**Results for crystals of space group I4_1/amd: density of states near the Fermi level and lattice parameter a**

Calculated values of density of states near the Fermi level and lattice parameter a follow for 7 crystals of space group I4_1/amd. Method: PBEsol. Program: CP2K.

| crystal | DOS within 0.2 eV of the Fermi level (states/eV per atom) | a (Å) |
|---|---|---|
| NbO2 | 0.242 | 4.020 |
| Ti2N | 0.407 | 4.113 |
| LaGe2 | 0.331 | 4.282 |
| LaGa2 | 0.716 | 4.313 |
| LaSi2 | 0.486 | 4.324 |
| LiAu | 0.319 | 4.616 |
| Si | 0.351 | 4.782 |

The density of states near the Fermi level does not follow the lattice parameter a in any clear way in this set. The 3 crystals that contain lanthanum have a mean density of states near the Fermi level of 0.511 states/eV per atom. The others average 0.330 states/eV per atom. LaGa2 has the highest density of states near the Fermi level in the table, at 0.716 states/eV per atom. NbO2 has the lowest, at 0.242 states/eV per atom.